# Density, volume per atom and formation energy in crystals that contain aluminium

Calculations with PBE in VASP gave the density, volume per atom and formation energy of 11 crystals that contain aluminium. The table shows the results. The mean atomic mass comes from the chemical formula, not from the calculations.

| crystal | structure | density (g/cm³) | mean atomic mass (u) | volume per atom (Å³) | formation energy (eV/atom) |
|---|---|---|---|---|---|
| AlGa5Sb6 | Cm | 5.091 | 92.18 | 30.067 | −0.1607 |
| TiAl5 | C2/m | 3.086 | 30.46 | 16.393 | −0.1664 |
| Al2In2Sb3As | Fmm2 | 4.796 | 90.48 | 31.325 | −0.1763 |
| Al3Ru | P-3m1 | 4.892 | 45.50 | 15.447 | −0.2100 |
| AlGa2In3P6 | Pm | 4.102 | 58.06 | 23.501 | −0.3405 |
| Al2Cu3Pt3 | R-3m | 11.631 | 103.73 | 14.810 | −0.4177 |
| La2Al3Ru | R-3m | 6.068 | 76.64 | 20.971 | −0.4686 |
| YAlCo3Si | P6/mmm | 6.243 | 53.46 | 14.221 | −0.5684 |
| GaAlN2 | I4_1/amd | 5.687 | 31.18 | 9.104 | −0.5822 |
| K2ZrAl2O6 | R-3m | 3.005 | 29.03 | 16.042 | −2.5781 |
| YScAl2O6 | R3 | 4.340 | 28.38 | 10.860 | −3.2085 |

Of all crystals here, Al2In2Sb3As has the largest volume per atom, with 31.325 Å³. At the other end is GaAlN2, with 9.104 Å³. Crystals with a larger volume per atom mostly have a higher formation energy as well. La2Al3Ru and Al3Ru go against this trend. La2Al3Ru has the larger volume per atom of the two, 20.971 Å³ against 15.447 Å³. Yet its formation energy is lower: −0.4686 eV/atom against −0.2100 eV/atom.